This table covers 20 crystals that contain cobalt. For each it gives maximum atomic spin moment, density of states near the Fermi level and volume per atom, as calculated with PBEsol using the unnamed plane-wave code.

| crystal | structure | max. spin moment of an atom (μB) | DOS within 0.2 eV of the Fermi level (states/eV per atom) | volume per atom (Å³) |
|---|---|---|---|---|
| Fe2Co3Pt3 | P-4m2 | 2.95 | 0.842 | 12.6 |
| Mn2GaCo4Pb | R-3m | 2.81 | 0.467 | 12.4 |
| FeCoNi | Imm2 | 2.50 | 1.123 | 10.7 |
| Mn2Fe2Co | I4mm | 2.43 | 1.024 | 10.9 |
| Y2CrCoO6 | P-6m2 | 2.23 | 0.635 | 12.0 |
| Mn2Co2N | Cmmm | 2.07 | 0.724 | 9.9 |
| FeCoB | Ima2 | 1.90 | 0.725 | 8.5 |
| MnFeCo2 | Pmmm | 1.87 | 1.281 | 10.1 |
| ZnCoPb2O4 | P4/mmm | 1.76 | 0.491 | 14.7 |
| Co2Cu4Pt | R3m | 1.74 | 0.775 | 11.9 |
| MnCo5Ni4 | P3m1 | 1.71 | 1.236 | 10.3 |
| Co2CuAg | Cm | 1.66 | 0.898 | 12.3 |
| CoNi2Cu4Pt | P4/mmm | 1.66 | 1.237 | 11.5 |
| CoAg3 | Cu3Au type | 1.63 | 1.486 | 15.3 |
| AlCoNiIr | Pmmm | 1.08 | 1.244 | 12.0 |
| TiCo6AgC2 | P4/mmm | 0.87 | 0.764 | 10.4 |
| CoRuSiGe | P2_1 | 0.70 | 0.498 | 12.6 |
| CoRu | P4/mmm | 0.37 | 1.392 | 11.7 |
| ZrCoH3 | Cmcm | 0.27 | 0.465 | 7.6 |
| TiCoGe | P-62m | 0.14 | 0.802 | 13.3 |

The volume per atom is largest for CoAg3 (15.3 Å³) and smallest for ZrCoH3 (7.6 Å³). In this table, the maximum atomic spin moment does not clearly track the volume per atom.